# Table of outward shift of the neighbours, defect formation energy and maximum shift of a host atom for tellurium vacancies in crystals that contain tellurium

Listed below are 9 tellurium vacancies in crystals that contain tellurium. For each, the outward shift of the neighbours, defect formation energy and maximum shift of a host atom were calculated with PET-OMAD-S+D3(BJ), using UPET.

| crystal | crystal structure | defect | mean outward shift of neighbours (Å) | defect formation energy (eV) | max. shift of a host atom (Å) |
|---|---|---|---|---|---|
| BiSb3Te5Se | Cm | Te vacancy (site 2 of 5), cell of 29 atoms | -0.17 | 1.54 | 0.177 |
| BiSb3Te6 | R3m | Te vacancy (site 6 of 6), cell of 29 atoms | -0.17 | 1.79 | 0.185 |
| PbBi4Te7 | P-3m1 | Te vacancy (site 3 of 4), cell of 35 atoms | -0.28 | 1.61 | 0.284 |
| BiSb3Te4S2 | R3m | Te vacancy (site 3 of 4), cell of 29 atoms | -0.20 | 1.65 | 0.394 |
| InSbTe2Se | – | Te vacancy (next to 3 Sb), sheet, cell of 34 atoms | -0.07 | 1.13 | 0.401 |
| In4TeSeS2 | P3m1 | Te vacancy, −1.5% biaxial strain in the (0001) plane, cell of 31 atoms | -0.42 | 1.24 | 0.442 |
| Al2TeSe | R3m | Te vacancy, cell of 27 atoms | -0.45 | 1.76 | 0.532 |
| Zn3Te2S | P3m1 | Te vacancy (site 2 of 4), cell of 35 atoms | -0.47 | 2.88 | 0.713 |
| Zn5Te2S3 | C2 | Te vacancy, cell of 39 atoms | -0.31 | 3.04 | 0.943 |

The largest value of the maximum shift of a host atom is 0.943 Å, for the Te vacancy in Zn5Te2S3. The smallest is 0.177 Å, for the Te vacancy in BiSb3Te5Se. Crystals with a larger maximum shift of a host atom mostly have a smaller outward shift of the neighbours. This is a tendency, and exceptions occur. The Te vacancy in InSbTe2Se and the Te vacancy in PbBi4Te7 go against this tendency. The Te vacancy in InSbTe2Se has the larger maximum shift of a host atom of the two (0.401 Å against 0.284 Å). Yet its outward shift of the neighbours is larger (-0.07 Å against -0.28 Å).